Distance to the site's neighbours and change in volume per atom across point defects in crystals that contain carbon

Below are distance to the site's neighbours and change in volume per atom of 19 point defects in crystals that contain carbon, calculated with GFN1-xTB using tblite.

```
crystal    crystal structure                      defect  mean distance to neighbours (Å)  change in volume (%)
Ge5C                   P-62m                      25% As                            2.003                  5.96
Ti8C5                   R-3m   P-doped, cell of 26 atoms                            2.320                  4.36
Ti4CN3                 Pm-3m   S-doped, cell of 32 atoms                            2.297                  3.96
C                    diamond  Co-doped, cell of 54 atoms                            1.775                  2.29
Ge3C2                     Cm                       25% B                            1.880                  2.18
LiCdC12               P6/mmm  Hg-doped, cell of 56 atoms                            3.734                  1.28
Ti5WC6                  C2/m   B-doped, cell of 36 atoms                            2.167                  0.90
Ti3CN2                 P-3m1   O-doped, cell of 24 atoms                            2.154                  0.70
SiGe4C5                   Cm  Al-doped, cell of 30 atoms                            2.053                  0.59
Si3SnC4                P-43m  Bi-doped, cell of 64 atoms                            2.164                  0.49
Si5Ge3C2                 R3m  In-doped, cell of 30 atoms                            2.659                  0.46
Ti4CN                  I-4m2   O-doped, cell of 30 atoms                            2.145                  0.25
Ti5C2N3                 C2/m   O-doped, cell of 30 atoms                            2.169                  0.10
Ti5CN4                  R-3m                    6.67% Zr                            2.144                 -0.07
Si5SnC6                 P31m   N-doped, cell of 36 atoms                            1.943                 -0.28
Si2GeC3                 P3m1   P-doped, cell of 24 atoms                            1.906                 -0.41
Si4GeSnC4                 Cm   N-doped, cell of 30 atoms                            1.960                 -0.54
TiC                 P6_3/mmc   N-doped, cell of 32 atoms                            2.057                 -0.67
SiGe5C2                P-42m   P-doped, cell of 32 atoms                            2.402                 -0.82
```

Sorting by the distance to the site's neighbours does not sort the change in volume per atom in any clear way. Ge5C with 25% As has the largest change in volume per atom (5.96 %), P-doped SiGe5C2 the smallest (-0.82 %). Averaged over the 7 crystals that contain silicon, the change in volume per atom is -0.07 %, against 1.77 % for the rest.